For 11 crystals of space group I4/mmm, the table reports shear modulus and elastic constant C11 as obtained from calculations with PET-OMat-S. These calculations were carried out in UPET.

```
crystal     shear modulus (GPa)  C11 (GPa)
HfBe12                    130.2        350
Sc2GaN3                   129.9        375
WMo8                      114.8        443
ScRe5Sn2C2                 70.8        356
NiMo2                      49.0        289
Al2Pt                      48.1        166
NiAuSn                     27.3        133
CoPt2Si6                   24.8        206
CdPb4Se5                   21.8         70
Bi2TeO2                    21.4        130
In3Sn                       5.0         40
```

The data show a tendency for the elastic constant C11 and the shear modulus to move together. A crystal with a higher elastic constant C11 mostly has a higher shear modulus. The trend does not hold for WMo8 relative to HfBe12. The elastic constant C11 is higher for WMo8 (443 GPa) than for HfBe12 (350 GPa). The shear modulus of WMo8 (114.8 GPa) is nonetheless lower than that of HfBe12 (130.2 GPa). HfBe12 and ScRe5Sn2C2 have nearly the same elastic constant C11, 350 GPa and 356 GPa. Their shear moduli differ clearly, at 130.2 GPa and 70.8 GPa. At 130.2 GPa, the shear modulus of HfBe12 is the highest in the set. At 5.0 GPa, that of In3Sn is the lowest.